Calculated band gap and ionisation energy for films with (110) faces

Here we collect 8 films with (110) faces. For each, the band gap and ionisation energy were calculated with PBE+D4, using CP2K 2026.2. All structures had first been relaxed with PBE, and the calculations were then done on those structures.

| crystal | crystal structure | film | band gap (eV) | ionisation energy (eV) |
|---|---|---|---|---|
| AlHO2(110) | Pnma | 4.1 Å | 3.96 | 6.563 |
| BaSrCl2F2(110) | Imma | 8.6 Å | 5.15 | 6.498 |
| ZnO(110) | zinc blende | 8.2 Å | 1.25 | 5.994 |
| AlAs(110) | zinc blende | 22.3 Å | 1.00 | 5.380 |
| CuInS2(110) | I-42d | 5.9 Å | 0.94 | 5.184 |
| NaC(110) | I4_1/acd | 9.6 Å | 3.42 | 4.938 |
| AlN(110) | rock salt | 12.9 Å | 1.21 | 4.675 |
| BaO(110) | rock salt | 6.0 Å | 0.87 | 2.492 |

There is a general tendency for the ionisation energy to be higher in crystals whose band gap is larger. An exception appears with NaC(110) and AlAs(110). The ionisation energy of NaC(110) is lower (4.938 eV, against 5.380 eV for AlAs(110)), even though NaC(110) has the larger band gap (3.42 eV, against 1.00 eV). A similar case involves AlN(110) and CuInS2(110). Comparing the two, AlN(110) has the larger band gap at 1.21 eV, whereas CuInS2(110) has 0.94 eV. Even so, the ionisation energy of AlN(110) is lower than that of CuInS2(110), 4.675 eV against 5.184 eV. For the ionisation energy, the two extremes are AlHO2(110), at 6.563 eV, and BaO(110), at 2.492 eV.